Calculations with r2SCAN in the unnamed plane-wave code gave the formation energy, density and volume per atom shown here. The set covers 8 crystals that contain molybdenum. The mean atomic mass was not computed in these runs. It is set by the composition.

| crystal | formation energy (eV/atom) | density (g/cm³) | mean atomic mass (u) | volume per atom (Å³) |
|---|---|---|---|---|
| WMoB8 (Pmmm) | -0.15 | 7.14 | 36.63 | 8.5 |
| ZrTi2Mo3N6 (P3m1) | -1.04 | 7.61 | 46.57 | 10.2 |
| W2MoN3 (I4/mmm) | -0.13 | 13.62 | 84.28 | 10.3 |
| WMo2C3 (P-6m2) | -0.22 | 10.99 | 68.63 | 10.4 |
| TiMoN (C2) | -0.92 | 7.28 | 52.61 | 12.0 |
| TaCu5RhMo (Amm2) | 0.14 | 10.99 | 87.19 | 13.2 |
| Rh9Mo (P-6m2) | -0.01 | 12.19 | 102.21 | 13.9 |
| WMo2 (Fmmm) | 0.00 | 13.22 | 125.25 | 15.7 |

In most cases, where the volume per atom is larger, the mean atomic mass is higher. TiMoN goes against this. Its volume per atom is larger than that of W2MoN3 (12.0 Å³ against 10.3 Å³). Yet its mean atomic mass is lower (52.61 u against 84.28 u). ZrTi2Mo3N6 and W2MoN3 nearly match in volume per atom (10.2 Å³, 10.3 Å³). In mean atomic mass they are well apart (46.57 u, 84.28 u). The volume per atom is largest for WMo2 and smallest for WMoB8. The two values are 15.7 Å³ and 8.5 Å³.